This table holds calculated defect formation energy, maximum shift of a host atom, outward shift of the neighbours and density of states near the Fermi level for 6 carbon vacancies. The method was PBEsol, and the program was the unnamed code.

| crystal | crystal structure | defect | defect formation energy (eV) | max. shift of a host atom (Å) | mean outward shift of neighbours (Å) | DOS within 0.4 eV of the Fermi level (states/eV per atom) |
|---|---|---|---|---|---|---|
| TaVC2 | P4/mmm | C vacancy (next to 4 Ta and 2 V), cell of 31 atoms | 0.5 | 0.13 | 0.093 | 0.528 |
| Nb4C3 | R-3m | C vacancy (site 2 of 2), cell of 27 atoms | -0.4 | 0.05 | 0.037 | 0.450 |
| Ti3W3C5 | Cm | C vacancy (site 2 of 3), cell of 32 atoms | 1.1 | 0.07 | 0.035 | 0.371 |
| TiWSi3C5 | P3m1 | C vacancy (next to 3 Si and 1 W), cell of 39 atoms | 1.3 | 0.34 | -0.119 | 0.276 |
| GePb4C3 | P-4m2 | C vacancy (site 1 of 2), cell of 31 atoms | -3.2 | 0.57 | -0.218 | 0.261 |
| Si4Ge3C | P-43m | C vacancy, cell of 63 atoms | 1.2 | 0.24 | -0.240 | 0.204 |

The outward shift of the neighbours spans from -0.240 Å for the C vacancy in Si4Ge3C to 0.093 Å for the C vacancy in TaVC2. No pair of crystals is out of order: a higher rank in density of states near the Fermi level always means a higher rank in outward shift of the neighbours.